# Table of effective hole masses for crystals that contain oxygen

The table below lists the effective hole masses of 9 crystals that contain oxygen, calculated with vdW-DF-C09 in SIESTA. The column for mean atomic mass needs no calculation, since it follows from the chemical formula.

```
crystal     structure  mean atomic mass (u)  hole mass (mₑ)
Si3GeO8          C2/m                    24           1.242
SnPbO2         Cmc2_1                    89           1.541
SrCaTiSnO6       Pmmm                    39           1.129
BaSbO3            R-3                    61           0.634
La2MoO6         P-31m                    52           1.083
Al2MoO6         P-31m                    27           0.752
TiGe4SnO12         C2                    36           2.241
Al2GaInO6       P-3m1                    33           1.399
Ge2N2O         Cmc2_1                    38           1.473
```

At 2.241 mₑ, the effective hole mass of TiGe4SnO12 is the largest listed here. The smallest value, 0.634 mₑ, is that of BaSbO3. For the crystals listed, the mean atomic mass and the effective hole mass appear to be unrelated in any clear way. Averaged over the 3 crystals that contain germanium, the effective hole mass is 1.652 mₑ, compared with 1.090 mₑ for the rest.